Point defects in crystals that contain zinc compared by defect formation energy and gap between filled and empty levels

This memo covers 10 point defects in crystals that contain zinc. Their defect formation energy and gap between filled and empty levels come from PBEsol calculations run in Quantum ESPRESSO and are given in the table that follows.

| crystal | crystal structure | defect | defect formation energy (eV) | gap between filled and empty levels (eV) |
|---|---|---|---|---|
| Mg3ZnO4 | Pm | Zn-on-Mg antisite (site 2 of 3), cell of 32 atoms | 2.4 | 2.351 |
| MgZnSi2O6 | R3 | Si-on-Mg antisite, cell of 40 atoms | 5.6 | 1.682 |
| Zn3CdSeS3 | P3m1 | Se-on-S antisite (next to 3 Cd and 1 Zn), +3% biaxial strain in the (0001) plane, cell of 32 atoms | 0.3 | 1.217 |
| Zn6Te5Se | P31m | Te vacancy (site 1 of 2), cell of 35 atoms | 3.1 | 0.981 |
| MgZn4CdO6 | P2/m | Mg-on-Zn antisite (site 2 of 2), cell of 24 atoms | −2.9 | 0.882 |
| MgZn2CdO4 | P3m1 | Mg-on-Zn antisite (site 2 of 2), cell of 32 atoms | −2.5 | 0.524 |
| ScZnGaO4 | R3m | Zn vacancy, cell of 27 atoms | 6.0 | 0.131 |
| Zn3Hg3TeSe5 | P3m1 | Hg interstitial, cell of 37 atoms | 0.9 | 0.081 |
| Zn2GeO4 | I-42d | Li interstitial, cell of 29 atoms | 0.0 | 0.000 |
| Zn2SeS | P3m1 | Zn vacancy (next to 1 S and 3 Se), cell of 35 atoms | 3.2 | 0.000 |

The 4 crystals that contain magnesium have a mean gap between filled and empty levels of 1.360 eV. The others average 0.402 eV. The gap between filled and empty levels and the defect formation energy of these crystals do not follow each other in any clear way.

All defects here are neutral. Their energies refer to atoms exchanged with the pure elements.